Computed net spin moments per atom across a set of crystals of four elements

Listed here are 8 crystals of four elements together with their net spin moments per atom, which were obtained from LAK calculations in VASP. For every crystal, the structure entering these calculations had first been relaxed with PBEsol. The column of mean atomic masses is derived from the formulas rather than computed.

```
crystal	structure	net moment per atom (μB)	mean atomic mass (u)
TiNbV2Se8	Cmm2	0.2	72.87
LiMnTeSe	Cm	0.0	67.11
La2MoN2O2	P-6m2	0.2	61.97
BaSrRu2O6	Imm2	0.4	52.31
Sr2CdFeO4	I4/mmm	0.5	50.94
Gd2AlGaO6	Cm	1.4	50.72
HfNbMo2O8	P2	0.4	49.27
TiMnNiO4	Imma	1.0	32.21
```

In most cases, a higher mean atomic mass goes together with a smaller net spin moment per atom. Compared with HfNbMo2O8, Sr2CdFeO4 has a higher mean atomic mass (50.94 u vs. 49.27 u) and still a larger net spin moment per atom (0.5 μB vs. 0.4 μB), contrary to the trend. With 1.4 μB, Gd2AlGaO6 shows the largest net spin moment per atom in the table, while the smallest net spin moment per atom, 0.0 μB, belongs to LiMnTeSe. From calculations of this kind alone, it is not clear that all of these crystals can be made, and some exist only on paper.